# Density of states near the Fermi level and work function of films with (100) faces

For 10 films with (100) faces we calculated the density of states near the Fermi level and work function with PBE in VASP, and the results are gathered in the table below. The crystal structures used here had been relaxed beforehand with PBEsol.

| crystal | crystal structure | film | DOS within 0.2 eV of the Fermi level (states/eV per atom) | work function (eV) |
|---|---|---|---|---|
| ZrTiSiGe(100) | P2_1/m | 9.7 Å | 0.855 | 3.948 |
| RuP(100) | – | 8 Å, P at the surface | 0.792 | 4.903 |
| ZrMoTe8(100) | P422 | 6.5 Å | 0.779 | 4.587 |
| CoPtSiGe(100) | Pmn2_1 | 7.0 Å | 0.651 | 4.706 |
| CuAuBi(100) | P4/nmm | 4.2 Å | 0.540 | 4.313 |
| TiPtSi2(100) | Pmn2_1 | 8.0 Å | 0.495 | 4.381 |
| Zr2SiGe(100) | Pmn2_1 | 5.7 Å | 0.417 | 3.713 |
| Pt2SiGe(100) | Pmn2_1 | 7.2 Å | 0.407 | 4.759 |
| ZrNiSi2(100) | Pmn2_1 | 7.7 Å | 0.343 | 4.007 |
| NiB(100) | Cmcm | 7.2 Å | 0.326 | 5.033 |

In this table the work function and the density of states near the Fermi level show no clear relation to each other. The highest density of states near the Fermi level in the table belongs to ZrTiSiGe(100) (0.855 states/eV per atom), and the lowest to NiB(100) (0.326 states/eV per atom).